### Density, formation energy and mean nearest-neighbour distance for a set of crystals that contain gallium

Here we consider 18 crystals that contain gallium and report their density, formation energy and mean nearest-neighbour distance, which were calculated at the PBE level with CP2K.

```
crystal       structure  density (g/cm³)  formation energy (eV/atom)  mean nearest-neighbour distance (Å)
GaSb               Pmmn             6.44                      0.0382                               2.9030
Al2Ga2Sb3As          Cm             4.59                     -0.2187                               2.6019
AlGaSbP             R3m             4.05                     -0.2564                               2.4701
AlGaSbAs           Pmm2             4.51                     -0.2769                               2.5661
GaAuGeSe4           I-4             5.98                     -0.3224                               2.4697
SrAl2Ga2           Imm2             4.21                     -0.3303                               2.7744
AlGa4InAs3P3         P1             4.39                     -0.3822                               2.4381
AlGa5SbP5            Cm             4.02                     -0.4054                               2.4078
YGa7P8             P3m1             3.87                     -0.4893                               2.4138
BaGaGeH            P3m1             5.22                     -0.5093                               2.1894
Al5GaAsP5            Cm             2.81                     -0.6134                               2.3921
Y2Ga3N5          I4/mmm             6.18                     -0.6344                               2.0575
Al2GaInN4            Cm             4.97                     -0.7427                               1.9450
Sc2AlGaIn2N6         Cm             4.99                     -0.7901                               2.0176
YSc2Ga3N6          C2/m             5.59                     -0.8430                               2.1072
GaAl3N4            P3m1             3.92                     -1.1702                               1.9137
GaIn3O6             R-3             6.46                     -1.5423                               2.0840
TaGaO4           Cmc2_1             6.79                     -2.2812                               1.8997
```

In most cases, a crystal with a larger mean nearest-neighbour distance than another also has a higher formation energy. An example of an exception is provided by SrAl2Ga2 and AlGaSbP. The mean nearest-neighbour distance is larger for SrAl2Ga2 (2.7744 Å) than for AlGaSbP (2.4701 Å), but the formation energy is lower for SrAl2Ga2, at -0.3303 eV/atom against -0.2564 eV/atom. The largest mean nearest-neighbour distance in the table belongs to GaSb (2.9030 Å), and the smallest to TaGaO4 (1.8997 Å). Consider GaAl3N4 and TaGaO4: their mean nearest-neighbour distances nearly coincide (1.9137 Å and 1.8997 Å), whereas the formation energy is -1.1702 eV/atom for the former and -2.2812 eV/atom for the latter.